## A table of minimum direct gap and effective hole mass for crystals that contain aluminium

For this exercise we take 10 crystals that contain aluminium and tabulate their minimum direct gap and effective hole mass, values that were calculated with PBEsol using SIESTA. The calculations were done on structures relaxed beforehand with a separate method, LDA. Only the mean atomic mass does not stem from the calculations, since the formula already determines it.

```json
[
  {"crystal": "Al3BAs4 (R3m)", "minimum direct gap (eV)": 0.6, "hole mass (mₑ)": 0.21, "mean atomic mass (u)": 48.93},
  {"crystal": "Al2GaInO6 (P-3m1)", "minimum direct gap (eV)": 2.9, "hole mass (mₑ)": 1.37, "mean atomic mass (u)": 33.45},
  {"crystal": "AlGa4InN6 (Cm)", "minimum direct gap (eV)": 1.8, "hole mass (mₑ)": 0.48, "mean atomic mass (u)": 42.06},
  {"crystal": "TaAlSi2O8 (I-4m2)", "minimum direct gap (eV)": 4.3, "hole mass (mₑ)": 1.81, "mean atomic mass (u)": 32.67},
  {"crystal": "LaYAl2O6 (P-3m1)", "minimum direct gap (eV)": 3.8, "hole mass (mₑ)": 1.62, "mean atomic mass (u)": 37.78},
  {"crystal": "Al3BP4 (R3m)", "minimum direct gap (eV)": 1.2, "hole mass (mₑ)": 0.34, "mean atomic mass (u)": 26.96},
  {"crystal": "AlGa4As5 (Cm)", "minimum direct gap (eV)": 1.0, "hole mass (mₑ)": 0.13, "mean atomic mass (u)": 68.05},
  {"crystal": "Sc3AlInN5 (R3m)", "minimum direct gap (eV)": 1.6, "hole mass (mₑ)": 0.59, "mean atomic mass (u)": 34.67},
  {"crystal": "Ga3AlN4 (P3m1)", "minimum direct gap (eV)": 2.6, "hole mass (mₑ)": 0.54, "mean atomic mass (u)": 36.52},
  {"crystal": "Al5BPN5 (P3m1)", "minimum direct gap (eV)": 1.6, "hole mass (mₑ)": 0.39, "mean atomic mass (u)": 20.56}
]
```

There is a general tendency for the effective hole mass to be larger in crystals whose minimum direct gap is larger, even if not every pair follows it. AlGa4InN6 and Sc3AlInN5 go against this tendency. AlGa4InN6 has the larger minimum direct gap (1.8 eV against 1.6 eV), yet its effective hole mass is smaller: 0.48 mₑ against 0.59 mₑ. Of all the crystals in the table, TaAlSi2O8 has the largest effective hole mass, 1.81 mₑ, and AlGa4As5 the smallest, 0.13 mₑ. Averaging the effective hole mass over the 3 crystals that contain oxygen gives 1.60 mₑ, compared with 0.38 mₑ for the rest.